Using GPAW 26.7.0 and LDA, the density of states near the Fermi level and maximum atomic spin moment were calculated for 7 point defects in crystals that contain cobalt, as listed in the table below. Each crystal structure had first been relaxed with r2SCAN, and these calculations build on that.

```
crystal	crystal structure	defect	DOS within 0.4 eV of the Fermi level (states/eV per atom)	max. spin moment of an atom (μB)
Co2GeO4	spinel	Co-on-Ge antisite, cell of 28 atoms	0.911	2.54
MnCo2Si	Heusler	Sb-doped, cell of 32 atoms	0.568	2.92
Co3Pb2S2	R-3m	25% Al	0.715	0.00
Co	fcc	far pair of Pb dopants, cell of 27 atoms	1.205	1.61
MnFeCo3Ni3	P4mm	16.7% Pd	1.344	2.70
CoCu2Ag	P3m1	25% Fe	0.724	2.73
TiAlCo2	Heusler	Ge-doped, cell of 32 atoms	0.707	0.53
```

Looking at the density of states near the Fermi level, Sb-doped MnCo2Si is at the low end of the table with 0.568 states/eV per atom and MnFeCo3Ni3 with 16.7% Pd at the high end with 1.344 states/eV per atom. No clear link between the density of states near the Fermi level and the maximum atomic spin moment shows up in these results. Take Co3Pb2S2 with 25% Al and CoCu2Ag with 25% Fe: their density of states near the Fermi level hardly differs (0.715 states/eV per atom versus 0.724 states/eV per atom), yet their maximum atomic spin moment is 0.00 μB and 2.73 μB.